## Table of distance to the site's neighbours and maximum atomic spin moment for nitrogen-doped crystals

Here are 11 nitrogen-doped crystals. For each I give the distance to the site's neighbours and maximum atomic spin moment as I calculated them at the r2SCAN level with VASP.

```
crystal      crystal structure                     defect  mean distance to neighbours (Å)  max. spin moment of an atom (μB)
WMoO6                     P4cc  N-doped, cell of 32 atoms                             1.81                               0.5
CrBO3                     R-3c  N-doped, cell of 40 atoms                             1.47                               2.9
YScO3                      R32  N-doped, cell of 30 atoms                             2.31                               0.6
LiCrO2                    R-3m  N-doped, cell of 28 atoms                             2.09                               2.9
GeSn3O8                   Immm  N-doped, cell of 24 atoms                             2.07                               0.6
ScAl2GaO6                 Imm2  N-doped, cell of 40 atoms                             1.99                               0.6
Zn2CdO3                 P6_3mc  N-doped, cell of 36 atoms                             2.10                               0.5
ScZnGaO4                   R3m  N-doped, cell of 28 atoms                             2.14                               0.5
LiO                   P6_3/mmc  N-doped, cell of 32 atoms                             1.43                               0.5
Cs2Al2As2O7               Imm2  N-doped, cell of 26 atoms                             1.83                               0.6
AlInO3                     R-3  N-doped, cell of 40 atoms                             2.03                               0.6
```

As far as I can tell, knowing the distance to the site's neighbours of a crystal in this set tells you little about its maximum atomic spin moment. The maximum atomic spin moment of N-doped LiCrO2 is 2.9 μB and that of N-doped Zn2CdO3 is 0.5 μB, even though their distances to the site's neighbours are nearly equal (2.09 Å and 2.10 Å).